Calculated band gaps for 10 crystals of space group Pnma. Method LDA, program SIESTA. Crystal structures were relaxed with PBE before these calculations. Note on mean atomic mass: derived from the formula only.

```
crystal  mean atomic mass (u)  band gap (eV)
CaCO3                    20.0           4.51
MgCO3                    16.9           4.33
BaCO3                    39.5           4.09
ZrPbS3                   78.9           1.22
SrCO3                    29.5           4.36
NiGe                     65.7           0.00
RhGe                     87.8           0.00
WP                      107.4           0.00
MnB                      32.9           0.00
ZrTe                    109.4           0.00
```

Band gap along the group: MgCO3 4.33 eV, CaCO3 4.51 eV, SrCO3 4.36 eV, BaCO3 4.09 eV. Not monotonic. Crystals with a higher mean atomic mass mostly have a smaller band gap. ZrPbS3 vs MnB: the mean atomic mass of ZrPbS3 is higher (78.9 u vs 32.9 u), its band gap larger (1.22 eV vs 0.00 eV). Contrary to the trend. Measured band gaps are usually larger than those from LDA.